## Calculated minimum direct gap, elastic constant C12 and elastic constant C11 for crystals that contain phosphorus

Here we look at 7 crystals that contain phosphorus. For each one, the table gives the minimum direct gap, elastic constant C12 and elastic constant C11, calculated with PBEsol using VASP.

```
crystal               minimum direct gap (eV)  C12 (GPa)  C11 (GPa)
AlGa4InP6 (R3)                            1.2      53.67        148
K2TaPO6 (Fm-3m)                           2.8     121.75        417
Al2GaAsP2 (I-4m2)                         1.6      31.81        151
NaLiAsPN4 (I-4)                           4.3      40.07        235
CsNa2P (Heusler)                          1.0      11.80         46
GaIn3P4 (P-43m)                           0.8      54.52        102
LuNiP (half-Heusler)                      1.2      84.58        223
```

The crystal with the largest minimum direct gap is NaLiAsPN4 (4.3 eV), and the one with the smallest minimum direct gap is GaIn3P4 (0.8 eV). In this table, a higher elastic constant C11 mostly comes with a larger minimum direct gap. We should read this as a tendency, since not every pair of crystals follows it.

K2TaPO6 does not follow this pattern. Its elastic constant C11 of 417 GPa is higher than the 235 GPa of NaLiAsPN4, yet its minimum direct gap, 2.8 eV, is smaller than that of NaLiAsPN4 (4.3 eV). If we pick out the 3 crystals that contain gallium, their mean minimum direct gap comes to 1.2 eV. The others have a mean minimum direct gap of 2.3 eV.